We ran WC calculations in Quantum ESPRESSO on 7 crystals that contain scandium, and what you see in the table are the resulting minimum direct gaps. Before these calculations, the crystal structures had already been relaxed with r2SCAN. The mean atomic mass column is just worked out from the formula of each crystal.

```
crystal	minimum direct gap (eV)	mean atomic mass (u)
LaScO3 (R-3c)	4.05	46
LaScAl2O6 (P-3m1)	3.70	33
LaScAl2O6 (Imm2)	3.66	33
YSc2Al2N5 (R3m)	1.20	30
Y2Sc3Al3N8 (Cm)	1.18	32
Sc2AlN3 (I4/mmm)	0.34	26
Sc3AlN4 (P2/m)	0.19	27
```

If you sort by mean atomic mass, you'll see that the minimum direct gap mostly goes up along with it, so a higher mean atomic mass tends to come with a larger minimum direct gap. If you compare Y2Sc3Al3N8 with YSc2Al2N5, it goes against the trend. Y2Sc3Al3N8 has the higher mean atomic mass (32 u against 30 u), and still its minimum direct gap (1.18 eV) is smaller than that of YSc2Al2N5 (1.20 eV).